# Calculated values of elastic constant C33, formation energy, shear modulus and Debye temperature for crystals that contain ruthenium

The table lists the elastic constant C33, formation energy, shear modulus and Debye temperature of 9 crystals that contain ruthenium, calculated with MACE-MPA-0 in MACE 0.3.16.

| crystal | C33 (GPa) | formation energy (eV/atom) | shear modulus (GPa) | elastic Debye temperature (K) |
|---|---|---|---|---|
| TaNbRu2 (P4/mmm) | 361 | −0.277 | 65 | 306.5 |
| Sr2TaRuO6 (P4/mmm) | 227 | −2.580 | 66 | 434.3 |
| Co2PtRu2Si10 (R3m) | 227 | −0.389 | 19 | 247.5 |
| Ni2Ru5Si2Ge2 (P3m1) | 313 | −0.235 | 34 | 271.9 |
| Al2CuRu (P4mm) | 224 | −0.500 | 83 | 489.7 |
| Ru4Si3Sn (R3) | 265 | −0.450 | 92 | 441.4 |
| Hf3Ru3BiAs2 (P3) | 216 | −0.540 | 60 | 281.4 |
| CuRu (P3m1) | 302 | 0.222 | 83 | 399.0 |
| Ti5AlRuC3 (R3m) | 272 | −0.722 | 86 | 575.9 |

Where the shear modulus is higher, the Debye temperature is usually higher too. Compared with Al2CuRu, Ru4Si3Sn has a higher shear modulus (92 GPa against 83 GPa) but a lower Debye temperature (441.4 K against 489.7 K), contrary to the trend. Values of the Debye temperature lie between 247.5 K, for Co2PtRu2Si10, and 575.9 K, for Ti5AlRuC3.